**The net spin moments per atom of crystals that contain oxygen**

For 7 crystals that contain oxygen, the table shows the net spin moments per atom. These were obtained from AM05 calculations in SIESTA. All structures had first been relaxed with r2SCAN. The mean atomic mass follows directly from the formula. No calculation is needed for it.

```
crystal	net moment per atom (μB)	mean atomic mass (u)
SrRuO3 (I4/mcm)	0.314	47.3
Sr2VO4 (I4/mmm)	0.116	41.5
TiMnO3 (R-3)	0.000	30.2
VO2 (rutile)	0.330	27.6
VO2 (I4_1/amd)	0.331	27.6
TiVO4 (I4_1md)	0.167	27.1
Ti3VO8 (C222)	0.081	26.9
```

The data give no clear trend between the net spin moment per atom and the mean atomic mass. At the top of the range in net spin moment per atom stands VO2 (I4_1/amd), with 0.331 μB. At the bottom stands TiMnO3, with 0.000 μB.